### Fermi velocity and net spin moment per atom of crystals of two elements

For 15 crystals of two elements, the Fermi velocity and net spin moment per atom were calculated with vdW-DF-C09 in SIESTA 5.4.2, and the table gathers the results. These calculations start from structures that had already been relaxed with PBEsol.

```
crystal   structure  mean Fermi velocity (×10⁵ m/s)  net moment per atom (μB)
Mn3Ga         Fm-3m                           1.561                     0.654
MnPt3    Cu3Au type                           4.058                     1.044
NiAu           C2/m                           2.230                     0.180
MnO       rock salt                           4.421                     2.249
CoPt        WC type                           3.622                     1.102
GaRu3         Fm-3m                           2.264                     0.314
CoCu3          Cmmm                           3.872                     0.357
FePd           P3m1                           2.791                     1.560
CoRh3          Cmmm                           3.068                     0.537
NiCu           C2/m                           2.309                     0.022
FePd           R-3m                           3.933                     1.573
GaFe3         Fm-3m                           2.608                     1.476
Co3Au    Cu3Au type                           3.312                     1.256
NiCu      CsCl type                           2.074                     0.088
AlRu3         Fm-3m                           2.121                     0.300
```

Where the net spin moment per atom is larger, the Fermi velocity is usually higher too. Mn3Ga and NiCu (C2/m) do not fit the pattern. The net spin moment per atom of Mn3Ga, 0.654 μB, is larger than that of NiCu (C2/m), 0.022 μB, but its Fermi velocity is lower: 1.561 ×10⁵ m/s versus 2.309 ×10⁵ m/s.